## Band gaps for a set of crystals that contain gallium

For 11 crystals that contain gallium, the band gaps were calculated with r2SCAN+D4, using VASP. The values are collected below. Structural relaxation was done first, with r2SCAN, and the calculations here were run on the resulting structures. The mean atomic mass is read off the formula, so it does not depend on the calculations.

| crystal | mean atomic mass (u) | band gap (eV) |
|---|---|---|
| GaIn3Sb4 (R3m) | 113 | 0.00 |
| GaIn2Te2Se (Immm) | 106 | 0.00 |
| AlGa3Sb4 (Amm2) | 90 | 0.55 |
| GaInSe3 (P6_3/mmc) | 84 | 0.00 |
| Ga2SbAs (R3m) | 84 | 0.00 |
| MgGaIn2 (I-4m2) | 81 | 0.00 |
| GaIn3P4 (R3m) | 67 | 0.90 |
| Ga2In3P5 (Imm2) | 64 | 1.31 |
| GaInS3 (P6_3/mmc) | 56 | 0.34 |
| GaInO3 (P6_3/mmc) | 47 | 2.17 |
| Ga2O3 (C2/m) | 37 | 3.00 |

On the whole, the band gap falls as the mean atomic mass rises: where the mean atomic mass is higher, the band gap tends to be smaller. AlGa3Sb4 and MgGaIn2 go the other way. Although the mean atomic mass of AlGa3Sb4 is higher (90 u versus 81 u), its band gap of 0.55 eV is larger than the 0.00 eV found for MgGaIn2. The series GaInO3 2.17 eV, GaInS3 0.34 eV, GaInSe3 0.00 eV differs in one element only, taken from successive rows of one group. The band gap falls throughout.